A table of longitudinal speed of sound, lattice parameter a, Debye temperature and Young's modulus for crystals with the cubic Laves structure that contain platinum

We calculated the longitudinal speed of sound, lattice parameter a, Debye temperature and Young's modulus for 9 crystals with the cubic Laves structure that contain platinum and collected the results in the table below. The method was PBEsol, and the program was VASP.

```
crystal  longitudinal speed of sound (km/s)   a (Å)  elastic Debye temperature (K)  Young's modulus (GPa)
BaPt2                                 3.659  7.8923                         226.98                 130.92
SrPt2                                 3.986  7.7565                         258.78                 155.67
CaPt2                                 4.321  7.6030                         288.03                 176.85
Cu2Pt                                 4.580  6.6851                         317.30                 186.74
LaPt2                                 4.163  7.7435                         271.36                 189.76
NaPt2                                 4.319  7.4759                         309.61                 195.80
LiPt2                                 4.437  7.3460                         319.97                 205.55
YPt2                                  4.553  7.5906                         309.97                 227.09
ScPt2                                 4.807  7.4254                         331.64                 241.99
```

The lattice parameter a was largest for BaPt2 at 7.8923 Å and smallest for Cu2Pt at 6.6851 Å. When we sorted the crystals by lattice parameter a, the Debye temperature mostly went the other way: where the lattice parameter a was larger, the Debye temperature was usually lower. The trend breaks for ScPt2 and Cu2Pt. Although the lattice parameter a of ScPt2 is larger (7.4254 Å, compared with 6.6851 Å for Cu2Pt), the Debye temperature of ScPt2 is higher (331.64 K, compared with 317.30 K). We then looked at a series in which one element moved down its group while the rest stayed the same: ScPt2 7.4254 Å, YPt2 7.5906 Å, LaPt2 7.7435 Å. Here the lattice parameter a rose each time.